The table lists the minimum direct gaps of 6 crystals that contain tellurium, calculated with PBE in SIESTA. The geometries come from a prior relaxation with rev-vdW-DF2. The mean atomic mass is not a calculated result. It follows from the chemical formula.

<table>
<tr><th>crystal</th><th>structure</th><th>minimum direct gap (eV)</th><th>mean atomic mass (u)</th></tr>
<tr><td>Ge2Bi2Te5</td><td>R3m</td><td>0.35</td><td>133</td></tr>
<tr><td>SnBiSbTe4</td><td>R3m</td><td>0.29</td><td>137</td></tr>
<tr><td>W2Mo2Te7S</td><td>Cm</td><td>0.76</td><td>124</td></tr>
<tr><td>WTe2</td><td>P6_3/mmc</td><td>1.02</td><td>146</td></tr>
<tr><td>MoTe2</td><td>P6_3/mmc</td><td>1.00</td><td>117</td></tr>
<tr><td>GeBiSb3Te7</td><td>P3m1</td><td>0.24</td><td>128</td></tr>
</table>

No consistent trend connects the minimum direct gaps to the mean atomic masses in this set. WTe2 and GeBiSb3Te7 mark the two ends of the range in minimum direct gap, with 1.02 eV and 0.24 eV.